We ran r2SCAN+SOC in the unnamed code on 16 crystals of space group P-43m. What came out is the density, band gap and formation energy you see in the table.

```
crystal   density (g/cm³)  band gap (eV)  formation energy (eV/atom)
Na3VTe4             2.445          1.197                       -0.68
Li3VTe4             3.394          1.075                       -0.74
Ti3SiC4             3.667          1.014                       -0.24
Ti3NbC4             4.421          0.000                       -0.34
Ti3SnC4             4.657          1.619                       -0.06
SiGe4Sn3            5.247          0.000                        0.06
VAg3Te4             5.592          0.543                       -0.20
Ti3TaC4             5.804          0.000                       -0.38
Zn3HgTe4            6.254          0.842                       -0.46
SiGe4Pb3            6.787          0.000                        0.23
ZnHg3Te4            7.321          0.000                       -0.30
Ta3SiGe4            7.409          0.000                        0.85
In7Au4Sb            9.931          0.000                       -0.28
In7Au4Sn           10.063          0.000                       -0.30
In7CuAu4           10.199          0.000                       -0.24
In7Au4Pd           10.368          0.000                       -0.28
```

Which crystal has the highest density? That's In7Au4Pd, at 10.368 g/cm³. The lowest belongs to Na3VTe4, at 2.445 g/cm³. Put the band gap next to the density. Mostly, when one goes up, the other goes down. But look at Zn3HgTe4 and Ti3NbC4. Zn3HgTe4 has the larger band gap, 0.842 eV against 0.000 eV. Yet its density is higher: 6.254 g/cm³ against 4.421 g/cm³. Split the table. The 4 crystals that contain indium have a mean density of 10.140 g/cm³. The others have 5.250 g/cm³.